Crystals of space group Cm that contain phosphorus compared by band gaps

For 8 crystals of space group Cm that contain phosphorus, we calculated the band gaps with r2SCAN, using GPAW 26.7.0. The results are collected in the table that follows. These calculations start from structures that had already been relaxed, using LDA rather than the method applied here. Only the mean atomic mass does not come from the calculations, since it is determined by the formula.

| crystal | mean atomic mass (u) | band gap (eV) |
|---|---|---|
| TaWMoAsP2 | 99.6 | 0.00 |
| Al2Ga3P5 | 41.8 | 1.88 |
| AlGa6InAs6P2 | 67.0 | 1.23 |
| Al2Ga3As4P | 59.4 | 1.74 |
| TaWMoAs2P | 106.9 | 0.00 |
| Ta2W2Mo2As5P | 110.6 | 0.00 |
| Al2Ga3As2P3 | 50.6 | 1.77 |
| Al2Ga3As3P2 | 55.0 | 1.74 |

The band gap and the mean atomic mass are broadly linked in an inverse way, in that crystals with a larger band gap mostly show a lower mean atomic mass.